Calculated density and volume per atom of crystals of two elements

Here we look at 11 crystals of two elements. Their density and volume per atom, given in the table, come from calculations with PBE carried out in GPAW. Unlike the other columns, the mean atomic mass needs no calculation of this kind, since it follows from the formula.

| crystal | density (g/cm³) | volume per atom (Å³) | mean atomic mass (u) |
|---|---|---|---|
| SrLi4 (P6_3/mmc) | 1.395 | 27.5 | 23.08 |
| NaO (P4_2/mmc) | 1.948 | 16.6 | 19.49 |
| SnO2 (Pna2_1) | 3.864 | 21.6 | 50.24 |
| CaGa4 (I4/mmm) | 5.052 | 21.0 | 63.79 |
| Mg3Bi2 (C2/m) | 5.719 | 28.5 | 98.17 |
| GeAs3 (Im-3m) | 6.109 | 20.2 | 74.35 |
| InSn (CsCl type) | 7.070 | 27.4 | 116.76 |
| PdGe (P6_3/mmc) | 7.191 | 20.7 | 89.53 |
| InN (NiAs type) | 8.009 | 13.4 | 64.41 |
| MoSn2 (I4/mmm) | 9.307 | 19.8 | 111.12 |
| TaFe2 (P6_3/mmc) | 12.405 | 13.1 | 97.55 |

Of all the crystals in the table, TaFe2 has the highest density, 12.405 g/cm³, and SrLi4 the lowest, 1.395 g/cm³. The density and the mean atomic mass tend to rise together: where the density is higher, the mean atomic mass is usually higher too. InN and Mg3Bi2 go against this tendency. InN has the higher density (8.009 g/cm³ against 5.719 g/cm³), yet its mean atomic mass is lower: 64.41 u against 98.17 u. The density of Mg3Bi2 is lower than that of InN even though Mg3Bi2 has the heavier atoms. This is explained by the volume per atom, which is 28.5 Å³ for Mg3Bi2 and only 13.4 Å³ for InN. Because density equals mean atomic mass over volume per atom, the extra room taken by each atom of Mg3Bi2 more than cancels its extra mass.